### Crystals that contain nickel: longitudinal speed of sound, transverse speed of sound and maximum zone-centre phonon frequency without LO shift

Longitudinal speed of sound, transverse speed of sound and maximum zone-centre phonon frequency without LO shift were calculated for 18 crystals that contain nickel with PET-OMat-S in UPET and are collected below.

```
crystal      structure  longitudinal speed of sound (km/s)  transverse speed of sound (km/s)  max. phonon at Γ, no LO shift (cm⁻¹)
TiNi2O4         spinel                               7.372                             3.820                                 740.8
ScNi3B2         P6/mmm                               7.376                             4.110                                 604.3
NiF2            rutile                               6.046                             3.131                                 506.7
ZrHf2NiSi4          Pm                               5.003                             2.596                                 407.1
Al6Ni3PtRu2     P4/mmm                               5.990                             3.240                                 397.4
Al2NiCu           P2/m                               5.947                             3.008                                 386.6
Mn2CoNi           Pmm2                               5.466                             3.299                                 293.5
Co2NiRh           P3m1                               5.756                             3.169                                 286.4
MnFe2Ni9          Cmmm                               5.866                             3.291                                 285.3
Fe2Ni8PdPt        P2/m                               5.210                             2.821                                 266.9
MnFe3Ni2Pt2       Pmmm                               4.375                             2.518                                 259.2
Co2NiMo           Pmm2                               5.812                             3.142                                 252.8
Ni2Cu7           P-31m                               5.145                             2.601                                 245.5
In3CoNi2          Cmmm                               4.481                             2.387                                 244.2
Ni3PdPt4          P4mm                               4.417                             2.142                                 238.9
Ta4Co4NiRu      P4/mmm                               4.649                             2.106                                 208.1
NiCuAgSn          Pmm2                               3.846                             1.544                                 203.2
CoNiSn2         P4/mmm                               3.536                             0.933                                 167.8
```

Where the maximum zone-centre phonon frequency without LO shift is higher, the longitudinal speed of sound is mostly higher too. ZrHf2NiSi4 and MnFe2Ni9 go against the trend. Maximum zone-centre phonon frequency without LO shift: 407.1 cm⁻¹ and 285.3 cm⁻¹. Longitudinal speed of sound: 5.003 km/s and 5.866 km/s, so the longitudinal speed of sound of ZrHf2NiSi4 is lower.

The 6 crystals that contain cobalt average 242.1 cm⁻¹ in maximum zone-centre phonon frequency without LO shift. The others average 378.5 cm⁻¹. Of all entries, TiNi2O4 has the highest maximum zone-centre phonon frequency without LO shift and CoNiSn2 the lowest (740.8 cm⁻¹ and 167.8 cm⁻¹).